Listed below are the bulk modulus, maximum zone-centre phonon frequency without LO shift, Young's modulus and minimum optical phonon frequency of 9 crystals of space group Cc, each computed at the PET-OMat-S level with UPET.

| crystal | bulk modulus (GPa) | max. phonon at Γ, no LO shift (cm⁻¹) | Young's modulus (GPa) | min. optical phonon at Γ (cm⁻¹) |
|---|---|---|---|---|
| ScAgSeS | 51 | 335 | 24 | 28 |
| Au2SiS3 | 16 | 518 | 29 | 20 |
| InAgSeS | 47 | 287 | 41 | 33 |
| AlTlAsP | 57 | 417 | 78 | 45 |
| NbInBi | 76 | 207 | 98 | 44 |
| NbGaBi | 87 | 234 | 108 | 47 |
| Mg2VAlO6 | 104 | 904 | 127 | 86 |
| Hf3RuN2 | 189 | 576 | 249 | 87 |
| Hf3MoN2 | 202 | 570 | 266 | 97 |

On the whole, the bulk modulus and the minimum optical phonon frequency rose together: crystals whose bulk modulus was higher mostly also had a higher minimum optical phonon frequency. The trend was broken by ScAgSeS and InAgSeS: although the bulk modulus was higher for ScAgSeS (51 GPa) than for InAgSeS (47 GPa), the minimum optical phonon frequency of ScAgSeS was lower, at 28 cm⁻¹ against 33 cm⁻¹. The highest minimum optical phonon frequency in the set belonged to Hf3MoN2, at 97 cm⁻¹, while Au2SiS3 had the lowest minimum optical phonon frequency, at 20 cm⁻¹. The mean minimum optical phonon frequency was 27 cm⁻¹ among the 3 crystals that contain sulfur and 68 cm⁻¹ among those that did not.